Crystals that contain gallium: effective hole mass and band gap

Calculated here with rSCAN in GPAW: effective hole mass and band gap of 11 crystals that contain gallium, one row per crystal. Relaxation of the structures was done separately, with PBEsol, ahead of these runs.

```
crystal            hole mass (mₑ)  band gap (eV)
ScGaSb2 (P3m1)              0.185           0.64
Al2GaP2N (I-4m2)            0.326           0.80
ScGaAs2 (P3m1)              0.238           1.07
ScGaP2 (P3m1)               0.347           1.27
AlGa2As2P (I-4m2)           0.205           1.77
AlGa2AsP2 (P3m1)            0.255           1.81
Al3GaP4 (P-43m)             0.329           1.94
Al2GaInN4 (P-42m)           0.528           2.45
GaAlN2 (C2)                 0.495           2.73
GaAlN2 (R3m)                0.523           3.36
Ga2O3 (R-3c)                1.373           3.40
```

Sorting by effective hole mass roughly sorts by band gap as well, with a larger effective hole mass usually meaning a larger band gap. Compared with AlGa2As2P, Al2GaP2N has a larger effective hole mass, 0.326 mₑ against 0.205 mₑ, and nevertheless a smaller band gap, 0.80 eV against 1.77 eV. One more exception: ScGaP2 has a larger effective hole mass than AlGa2AsP2 (0.347 mₑ against 0.255 mₑ), and yet its band gap of 1.27 eV is smaller than AlGa2AsP2's 1.81 eV. Those that contain scandium, 3 in number, average a band gap of 0.99 eV. For the other crystals the mean is 2.28 eV.